For this table we took 9 crystals that contain sulfur and ran PBEsol (shifted to the HSE06 gap) calculations in VASP to get their median optical transition energy, refractive index at 193 nm and reflectance at 589 nm. The mean atomic mass in the table was not a calculated result. It followed directly from the formula.

| crystal | structure | median optical transition energy (eV) | refractive index at 193 nm | mean atomic mass (u) | reflectance at 589 nm (%) |
|---|---|---|---|---|---|
| KHS | Pmc2_1 | 9.23 | 2.0 | 24.06 | 5 |
| K3NaH4S4 | P1 | 8.98 | 2.1 | 22.71 | 6 |
| KNa3H4S4 | P1 | 8.73 | 2.2 | 20.03 | 6 |
| NaHS | Pmc2_1 | 8.72 | 2.3 | 18.69 | 7 |
| CuInS2 | I-42d | 5.25 | 2.6 | 60.62 | 27 |
| AlAg2BS4 | I-4 | 7.15 | 2.7 | 47.72 | 20 |
| NaAl2Ag3B2S8 | C2 | 7.28 | 2.7 | 42.42 | 19 |
| NaAlAgBS4 | I-4 | 7.48 | 2.9 | 37.11 | 17 |
| Na2AlBS4 | I-4 | 7.68 | 3.4 | 26.50 | 14 |

There was a rough trend the other way round: a higher reflectance at 589 nm tended to come with a lower median optical transition energy. We grouped together the 4 crystals that contain hydrogen. Their reflectance at 589 nm averaged 6 %, while the other crystals averaged 19 %. Of all the crystals, CuInS2 had the highest reflectance at 589 nm, 27 %, and KHS had the lowest reflectance at 589 nm, 5 %.